The table below lists the shear modulus and elastic constant C12 of 7 crystals that contain bromine, all calculated with PET-OMAD-S in UPET 0.3.1.

\begin{tabular}{lrrr}
\hline
crystal & structure & shear modulus (GPa) & C12 (GPa) \\
\hline
Cs3Rb2I3Br2 & I4/mmm & 5 & 12 \\
K3I2Br & P4/mmm & 6 & 4 \\
Cs2SeBr6 & Fm-3m & 7 & 5 \\
Rb3I2Br & P4/mmm & 8 & 5 \\
Cs2AgAsBr6 & Fm-3m & 10 & 18 \\
Ba5Br8Cl2 & P4/n & 10 & 23 \\
Cs2CuAsBr6 & P4/mmm & 16 & 17 \\
\hline
\end{tabular}

The highest elastic constant C12 in the table belongs to Ba5Br8Cl2 (23 GPa), and the lowest to K3I2Br (4 GPa). As a rule of thumb for this table, a higher elastic constant C12 goes along with a higher shear modulus, though not in every case.

The tendency does not hold for Cs3Rb2I3Br2 and Cs2SeBr6. Although the elastic constant C12 of Cs3Rb2I3Br2 is higher (12 GPa against 5 GPa), its shear modulus is lower than that of Cs2SeBr6 (5 GPa against 7 GPa). For the 3 crystals that contain iodine, the elastic constant C12 averages 7 GPa, whereas the other crystals come to 16 GPa on average.